## Point defects in crystals that contain scandium: maximum gap near the Fermi level and maximum atomic spin moment

The table below gives the maximum gap near the Fermi level and maximum atomic spin moment of 12 point defects in crystals that contain scandium, calculated with HSE06 in VASP. Each structure had already been relaxed with PBEsol, and these calculations were performed on the resulting geometries.

```
crystal    crystal structure                                                             defect  max. gap near the Fermi level (eV)  max. spin moment of an atom (μB)
Y2ScIn3N6                 C2                                                            16.7% C                                0.86                              0.36
ScAl5N6                   Cm                          N vacancy (site 2 of 6), cell of 35 atoms                                1.24                              0.18
ScAlGaN3                I4mm  Hg-doped, −2% biaxial strain in the (001) plane, cell of 30 atoms                                1.24                              0.13
YScInN3                 P3m1                                       Sc vacancy, cell of 23 atoms                                1.28                              0.38
Sc3In2N5                C2/m                                         Ti-doped, cell of 30 atoms                                1.52                              0.80
LuScTa2O8                 P2                                         Ir-doped, cell of 24 atoms                                2.20                              1.19
ScTaO4                    Pc                                       Ta vacancy, cell of 23 atoms                                2.33                              0.82
YScNb2O8                  P2                                  Nb interstitial, cell of 25 atoms                                2.48                              0.30
ScAlCdO4                 R3m                                Cd-on-Sc antisite, cell of 28 atoms                                2.92                              0.17
LaYSc2O6                  R3                         Sc vacancy (site 1 of 2), cell of 29 atoms                                3.60                              0.53
ScAl2InO6              P-3m1                                         Zn-doped, cell of 30 atoms                                3.92                              0.27
Sc2Ge2O7                C2/m                                         Ga-doped, cell of 33 atoms                                5.02                              0.40
```

At 5.02 eV, the maximum gap near the Fermi level of Ga-doped Sc2Ge2O7 exceeds that of every other entry, and at 0.86 eV, the maximum gap near the Fermi level of Y2ScIn3N6 with 16.7% C is below all the rest. Within this set, knowing the maximum gap near the Fermi level of a crystal says little about its maximum atomic spin moment. The 7 crystals that contain oxygen have a mean maximum gap near the Fermi level of 3.21 eV, against 1.23 eV for the rest.